Overview of the calculated density, formation energy and minimum direct gap of crystals that contain strontium

The table reports density, formation energy and minimum direct gap for 15 crystals that contain strontium. These values were not measured but calculated, with PBE in GPAW.

| crystal | structure | density (g/cm³) | formation energy (eV/atom) | minimum direct gap (eV) |
|---|---|---|---|---|
| SrBIF4 | F-43m | 3.891 | -2.743 | 4.664 |
| SrHfAl2O6 | Imm2 | 6.475 | -2.991 | 4.032 |
| BaSrHf2O6 | Imm2 | 7.752 | -3.308 | 3.898 |
| BaSrZr2O6 | Imm2 | 5.722 | -3.284 | 3.534 |
| SrZrAl2O6 | R32 | 5.167 | -2.951 | 3.506 |
| SrMgBr4 | R-3m | 3.883 | -1.727 | 3.147 |
| SrMgS2 | R-3m | 3.242 | -1.734 | 3.026 |
| SrYTaZnO6 | F-43m | 6.725 | -2.572 | 2.885 |
| SrSe | rock salt | 4.424 | -2.065 | 2.832 |
| SrCaTi2O6 | P4mm | 4.349 | -3.093 | 2.483 |
| SrMgSe2 | R-3m | 4.343 | -1.601 | 2.180 |
| NaSrP | P-62m | 3.053 | -0.821 | 1.242 |
| SrGaSiH | P3m1 | 4.036 | -0.399 | 1.044 |
| Sr2CdP2 | Ibam | 4.208 | -0.862 | 1.035 |
| SrMg2Bi2 | P-3m1 | 5.630 | -0.603 | 0.496 |

Values of the formation energy range from -3.308 eV/atom for BaSrHf2O6 to -0.399 eV/atom for SrGaSiH. Across the table, a higher formation energy mostly coincides with a smaller minimum direct gap. Counter to the trend, SrMgBr4 shows a minimum direct gap of 3.147 eV, which is larger than the 2.483 eV found for SrCaTi2O6, even though SrMgBr4 has the higher formation energy (-1.727 eV/atom against -3.093 eV/atom). The 6 crystals that contain oxygen have a mean formation energy of -3.033 eV/atom, compared with -1.395 eV/atom for the remaining crystals.